### Table of gap between filled and empty levels and defect formation energy for point defects in crystals that contain oxygen

All 10 point defects in crystals that contain oxygen in the table were run through GPAW with PBE to obtain their gap between filled and empty levels and defect formation energy.

```
crystal     crystal structure                                                                              defect  gap between filled and empty levels (eV)  defect formation energy (eV)
ScInO3                    R32                                                        Sc vacancy, cell of 39 atoms                                      0.00                          13.2
Y2SeO2                  P-3m1                                                         Y vacancy, cell of 29 atoms                                      0.00                          10.0
SnO2                     Cmmm  O vacancy (site 2 of 2), −2.4% biaxial strain in the (110) plane, cell of 23 atoms                                      1.33                           4.0
BaSrTi2O6                 R3m                                           O vacancy (6-fold site), cell of 29 atoms                                      0.00                           5.2
RbHf2AlS5O               Amm2                                                   Rb interstitial, cell of 31 atoms                                      0.00                          -1.9
AlInO3                   C2/m                                                 Al-on-In antisite, cell of 30 atoms                                      2.29                          -3.0
InNi2SbO6                  R3                                                        Sb vacancy, cell of 39 atoms                                      0.13                           6.0
Ge2N2O                 Cmc2_1                                                    O interstitial, cell of 31 atoms                                      2.04                           1.0
BaSn2PbO6                Amm2                                                 Pb-on-Sn antisite, cell of 30 atoms                                      0.70                           2.6
Mg5ZnO6                  C2/m                                          Mg vacancy (site 3 of 3), cell of 23 atoms                                      0.00                           7.9
```

There is a general tendency for a larger gap between filled and empty levels to come with a lower defect formation energy. An exception is the O vacancy in SnO2 against the Rb interstitial in RbHf2AlS5O. Its gap between filled and empty levels is larger (1.33 eV against 0.00 eV), yet its defect formation energy is higher (4.0 eV against -1.9 eV).